**Results for crystals of two elements: density and volume per atom**

For 10 crystals of two elements, density and volume per atom were calculated with PBE in the unnamed plane-wave code and are tabulated below. Unlike the other columns, the mean atomic mass follows from the formula alone.

| crystal | structure | density (g/cm³) | mean atomic mass (u) | volume per atom (Å³) |
|---|---|---|---|---|
| AgBr3 | I4/mmm | 4.26 | 86.90 | 33.85 |
| In2P3 | R-3c | 4.27 | 64.51 | 25.07 |
| SnH | R-3 | 4.14 | 59.86 | 24.03 |
| AgCl | P-3m1 | 5.38 | 71.66 | 22.10 |
| Zr5N2 | P-3m1 | 6.57 | 69.16 | 17.47 |
| WSi2 | I4_1md | 8.05 | 80.00 | 16.50 |
| Mg2O | rutile | 2.49 | 21.54 | 14.36 |
| ZrO | P-62m | 6.84 | 53.61 | 13.02 |
| Mg8O7 | Fm-3m | 3.26 | 20.43 | 10.42 |
| SiB5 | I4/mmm | 2.55 | 13.69 | 8.90 |

Crystals whose volume per atom is larger tend to have a higher mean atomic mass as well. This does not hold for In2P3 and WSi2. Although In2P3 has the larger volume per atom (25.07 Å³ against 16.50 Å³), its mean atomic mass of 64.51 u is lower than the 80.00 u of WSi2. Of all entries, AgBr3 has the largest volume per atom, at 33.85 Å³, and SiB5 the smallest, at 8.90 Å³. Averaged over the 3 crystals that contain oxygen, the volume per atom is 12.60 Å³. For the rest it is 21.13 Å³.